Below, 6 crystals of four elements with their effective hole mass, formation energy and band gap, each value calculated at the PBEsol level in VASP 6.6.1.

```
crystal	structure	hole mass (mₑ)	formation energy (eV/atom)	band gap (eV)
Y2Sc3In2N7	R3m	0.4	-1.3519	0.787
Hf2NbAlO8	Cmm2	1.9	-3.2417	2.499
Nb2B2SO7	Cm	1.3	-2.2947	1.096
Zn2Pb3Se2S3	Cm	0.7	-0.5114	0.997
SiGe2PbO8	P3m1	3.3	-1.5521	1.242
TaNbCu6S8	P-42m	0.8	-0.6275	1.740
```

- Crystals with a larger band gap tend to have a larger effective hole mass as well, though not without exceptions.
- Hf2NbAlO8 goes against this: its band gap is larger than that of SiGe2PbO8 (2.499 eV against 1.242 eV), yet its effective hole mass is smaller (1.9 mₑ against 3.3 mₑ).
- 3 of the crystals contain niobium. Their mean band gap is 1.778 eV, compared with 1.009 eV for the rest.
- Of all entries, Hf2NbAlO8 has the largest band gap, at 2.499 eV. Y2Sc3In2N7 has the smallest, at 0.787 eV.